Using FLEUR at the PBE level, I obtained the effective electron mass and band gap for 6 crystals of two elements, as tabulated below. Before these calculations, I relaxed the crystal structures with a different method, PBEsol. The mean atomic mass in the table is not a result of the calculations but follows directly from each formula.

| crystal | structure | mean atomic mass (u) | electron mass (mₑ) | band gap (eV) |
|---|---|---|---|---|
| Si5Sn3 | P-43m | 62.07 | 0.172 | 0.5 |
| SiGe | P-3m1 | 50.36 | 0.216 | 0.5 |
| Na2S | antifluorite | 26.01 | 0.291 | 2.5 |
| MgF2 | Pa-3 | 20.77 | 0.504 | 7.0 |
| AlN | wurtzite | 20.49 | 0.301 | 4.2 |
| MgO | R-3m | 20.15 | 0.405 | 4.1 |

In general, the effective electron mass is larger where the band gap is larger, although the trend is not strict. Compare AlN and MgO. The band gap of AlN is larger (4.2 eV against 4.1 eV), but its effective electron mass is smaller (0.301 mₑ against 0.405 mₑ), contrary to the tendency.

Measured band gaps are usually larger than those obtained with PBE.